Using PBE calculations run in ABINIT, the maximum zone-centre phonon frequency without LO shift and minimum optical phonon frequency were determined for 16 crystals that contain nitrogen. The results are shown below. The column for the mean atomic mass requires no calculation, as its values are determined by the chemical formula alone.

| crystal | mean atomic mass (u) | max. phonon at Γ, no LO shift (cm⁻¹) | min. optical phonon at Γ (cm⁻¹) |
|---|---|---|---|
| Ca2NF (P-3m1) | 28 | 503.8 | -63.04 |
| Ga3P2N (P3m1) | 48 | 552.8 | 72.05 |
| ScAl2InN4 (P3m1) | 34 | 771.5 | 84.66 |
| GaN (wurtzite) | 42 | 656.4 | 136.20 |
| TaNbN2 (P-6m2) | 75 | 639.5 | 141.37 |
| Ti3AlN (Pm-3m) | 37 | 626.9 | 144.86 |
| TiNF (half-Heusler) | 27 | 512.8 | 145.37 |
| Al2PN (P3m1) | 25 | 634.5 | 149.36 |
| ZnSiN2 (P3m1) | 30 | 988.6 | 164.38 |
| Sc3AlN4 (Cmmm) | 27 | 682.7 | 167.25 |
| ScAl2GaN4 (P-42m) | 28 | 688.3 | 205.32 |
| Al2PN (P-4m2) | 25 | 514.5 | 212.05 |
| ScN (P6_3/mmc) | 29 | 496.3 | 224.66 |
| CaCN2 (R-3m) | 20 | 2020.6 | 232.84 |
| AlN (wurtzite) | 20 | 709.5 | 237.16 |
| AlB2N3 (Imm2) | 15 | 928.9 | 354.30 |

On the whole, the mean atomic mass runs against the minimum optical phonon frequency, with crystals of higher minimum optical phonon frequency mostly showing a lower mean atomic mass. A counterexample is provided by ScN, whose minimum optical phonon frequency of 224.66 cm⁻¹ is higher than the 149.36 cm⁻¹ of Al2PN (P3m1), while its mean atomic mass of 29 u is higher than that of Al2PN (P3m1), which is 25 u. At 354.30 cm⁻¹, the minimum optical phonon frequency of AlB2N3 is highest among these crystals, and at -63.04 cm⁻¹, that of Ca2NF is lowest.

An imaginary phonon frequency is shown in the table as a negative value. Any such value means that this form of the structure is not stable.